# Calculated effective electron mass, formation energy, mean nearest-neighbour distance and minimum direct gap for crystals of space group Fm-3m that contain chlorine

The values in the table are computed ones: the effective electron mass, formation energy, mean nearest-neighbour distance and minimum direct gap of 7 crystals of space group Fm-3m that contain chlorine, from r2SCAN runs in VASP 6.6.1.

```json
[
  {"crystal": "Ag2PtCl6", "electron mass (mₑ)": 0.54, "formation energy (eV/atom)": -0.4940, "mean nearest-neighbour distance (Å)": 2.5310, "minimum direct gap (eV)": 1.7},
  {"crystal": "K2PtCl6", "electron mass (mₑ)": 0.66, "formation energy (eV/atom)": -1.4432, "mean nearest-neighbour distance (Å)": 2.5806, "minimum direct gap (eV)": 2.0},
  {"crystal": "Cs2GeCl6", "electron mass (mₑ)": 0.67, "formation energy (eV/atom)": -1.6503, "mean nearest-neighbour distance (Å)": 2.6141, "minimum direct gap (eV)": 2.7},
  {"crystal": "K3PCl6", "electron mass (mₑ)": 0.67, "formation energy (eV/atom)": -1.5070, "mean nearest-neighbour distance (Å)": 2.7260, "minimum direct gap (eV)": 3.2},
  {"crystal": "Cs2PbCl6", "electron mass (mₑ)": 0.54, "formation energy (eV/atom)": -1.5965, "mean nearest-neighbour distance (Å)": 2.8101, "minimum direct gap (eV)": 1.7},
  {"crystal": "Rb2AgBiCl6", "electron mass (mₑ)": 0.38, "formation energy (eV/atom)": -1.5170, "mean nearest-neighbour distance (Å)": 2.8965, "minimum direct gap (eV)": 3.2},
  {"crystal": "K3LaCl6", "electron mass (mₑ)": 0.52, "formation energy (eV/atom)": -2.3368, "mean nearest-neighbour distance (Å)": 3.0285, "minimum direct gap (eV)": 5.2}
]
```

There is a tendency in the table: a larger mean nearest-neighbour distance mostly comes with a lower formation energy. Compare Rb2AgBiCl6 with Cs2GeCl6. Although Rb2AgBiCl6 has a larger mean nearest-neighbour distance (2.8965 Å versus 2.6141 Å), its formation energy is higher (-1.5170 eV/atom versus -1.6503 eV/atom). The highest formation energy belongs to Ag2PtCl6 (-0.4940 eV/atom), the lowest formation energy to K3LaCl6 (-2.3368 eV/atom).